Point defects in crystals that contain gallium: calculated maximum gap near the Fermi level and distance to the site's neighbours

The values in the table below are the maximum gap near the Fermi level and distance to the site's neighbours of 11 point defects in crystals that contain gallium, calculated with r2SCAN using VASP.

| crystal | crystal structure | defect | max. gap near the Fermi level (eV) | mean distance to neighbours (Å) |
|---|---|---|---|---|
| GaAl3N4 | Pm | O-doped, cell of 32 atoms | 2.8 | 1.9798 |
| ZnGa2S4 | I-4 | Al-doped, cell of 35 atoms | 2.8 | 2.2753 |
| GaSe | – | S-doped, sheet, cell of 36 atoms | 2.5 | 2.3542 |
| AlGa2InP4 | Cm | 12.5% Ge | 0.7 | 2.4276 |
| AgGaS2 | I-42d | Ge-doped, cell of 32 atoms | 0.6 | 2.4817 |
| GaAs | zinc blende | 3.7% Ge | 0.6 | 2.4918 |
| Ga2In2SeS3 | – | 12.5% Ge, sheet | 1.4 | 2.5051 |
| AlGa2Sb3 | Cm | 25% Si | 0.4 | 2.6515 |
| AlGaIn2Sb4 | P-4m2 | Mg-doped, cell of 32 atoms | 0.5 | 2.7783 |
| AlGa3Sb4 | P-43m | Sn-doped, cell of 32 atoms | 0.5 | 2.8528 |
| GaInCuAgSe4 | I-4 | Pb-doped, cell of 32 atoms | 0.4 | 2.9078 |

Among the crystals that contain antimony, of which there are 3, the mean maximum gap near the Fermi level comes to 0.5 eV. The other crystals have a mean of 1.5 eV. The maximum gap near the Fermi level and the distance to the site's neighbours broadly run against each other here, so that a larger maximum gap near the Fermi level usually comes with a smaller distance to the site's neighbours. Not every pair fits, though. Ga2In2SeS3 with 12.5% Ge has a maximum gap near the Fermi level of 1.4 eV and Ge-doped AgGaS2 one of 0.6 eV, so Ga2In2SeS3 with 12.5% Ge is the one with the larger maximum gap near the Fermi level, and still its distance to the site's neighbours of 2.5051 Å is larger than the 2.4817 Å of Ge-doped AgGaS2.